Calculated density and volume per atom for crystals of two elements

The rows hold 11 crystals of two elements. Their density and volume per atom are calculated values, obtained with PBEsol+D3 in GPAW 26.7.0. Mean atomic mass comes from the formula alone, not from the calculations.

| crystal | structure | mean atomic mass (u) | density (g/cm³) | volume per atom (Å³) |
|---|---|---|---|---|
| HgTe | Cmcm | 164.1 | 10.5 | 26.01 |
| CuI | zinc blende | 95.2 | 6.1 | 25.78 |
| SiTe2 | CdI2 type | 94.4 | 6.1 | 25.73 |
| MoS2 | P-3m1 | 53.4 | 5.5 | 16.15 |
| TiAu | WC type | 122.4 | 12.8 | 15.87 |
| TaSi2 | P6_422 | 79.0 | 9.3 | 14.08 |
| NiSi2 | fluorite | 38.3 | 4.9 | 12.87 |
| Ti2O | CdI2 type | 37.2 | 5.3 | 11.68 |
| ZnO | wurtzite | 40.7 | 5.8 | 11.66 |
| AlCu3 | Fm-3m | 54.4 | 7.8 | 11.60 |
| CdO2 | CdI2 type | 48.1 | 7.0 | 11.43 |

Sort the rows by mean atomic mass, and the volume per atom mostly rises along with it. One exception is AlCu3. Its mean atomic mass is higher than that of NiSi2, 54.4 u against 38.3 u. Yet its volume per atom is smaller, 11.60 Å³ against 12.87 Å³.